Calculated substitution energy and change in volume per atom of zirconium-doped crystals

I used MACE with MACE-MPA-0 to calculate the substitution energy and change in volume per atom of 12 zirconium-doped crystals. The table collects the results.

| crystal | crystal structure | defect | substitution energy (eV) | change in volume (%) |
|---|---|---|---|---|
| LaBi2 | Cmce | Zr-doped, cell of 24 atoms | 2.0 | -2.057 |
| Hf2CN | P-3m1 | Zr-doped, cell of 36 atoms | 0.2 | 0.239 |
| HfTaC2 | R-3m | Zr-doped, cell of 28 atoms | 0.3 | 0.344 |
| Ta5W4Mo | P4/mmm | Zr-doped, cell of 40 atoms | 0.8 | 0.513 |
| TaNbAl6 | Cmmm | Zr-doped, −0.75% biaxial strain in the (010) plane, cell of 32 atoms | 0.0 | 0.643 |
| TaMo4 | I4/m | Zr-doped, cell of 25 atoms | 0.5 | 0.658 |
| Sc2GaN3 | P-3m1 | Zr-doped, cell of 24 atoms | 0.3 | 0.847 |
| ZnS | P6_3mc | Zr-doped, cell of 32 atoms | -0.1 | 0.959 |
| Ta2GaC | P6_3/mmc | Zr-doped, cell of 32 atoms | -0.5 | 0.967 |
| TaNbP2 | Imm2 | Zr-doped, cell of 36 atoms | -0.7 | 0.997 |
| Hf3TiN4 | Pm-3m | Zr-doped, cell of 32 atoms | 0.0 | 1.131 |
| TiO2 | Pbca | Zr-doped, cell of 48 atoms | -0.7 | 1.536 |

Crystals with a higher substitution energy mostly have a smaller change in volume per atom. I note Zr-doped TaMo4 and Zr-doped Hf2CN as one departure from the rule. The substitution energy of Zr-doped TaMo4 (0.5 eV) is higher than that of Zr-doped Hf2CN (0.2 eV), and still its change in volume per atom, 0.658 %, is larger than 0.239 %. Of the crystals listed, Zr-doped TiO2 has the largest change in volume per atom (1.536 %) and Zr-doped LaBi2 the smallest change in volume per atom (-2.057 %). The defects are neutral, and their energies are for atoms exchanged with the pure elements.